## Calculation results for crystals of space group Pmm2, net spin moment per atom, mean nearest-neighbour distance and density

The table lists the net spin moment per atom, mean nearest-neighbour distance and density of 8 crystals of space group Pmm2. All values were calculated with PBEsol in VASP 6.6.1.

| crystal | net moment per atom (μB) | mean nearest-neighbour distance (Å) | density (g/cm³) |
|---|---|---|---|
| CoRu | 0.23 | 2.4848 | 11.29 |
| Co3Ni2Pd3 | 0.96 | 2.5181 | 10.52 |
| Co3Cu2AgSn2 | 0.38 | 2.5558 | 9.81 |
| CoNi6Pd | 0.74 | 2.4428 | 9.77 |
| VMnPb2O6 | 0.36 | 1.9749 | 8.61 |
| Cr2TlBiO6 | 0.40 | 1.9547 | 8.00 |
| VCuSeS | 0.50 | 2.2866 | 4.82 |
| CsTiSeO | 0.25 | 2.3071 | 4.38 |

The net spin moment per atom ranges from 0.23 μB for CoRu to 0.96 μB for Co3Ni2Pd3. Knowing the mean nearest-neighbour distance of a crystal in this table says little about its net spin moment per atom. Split the table in two. The 3 crystals that contain oxygen average 0.34 μB in net spin moment per atom. The others average 0.56 μB.

These calculations do not tell whether each crystal can be made. Some of them are only hypothetical.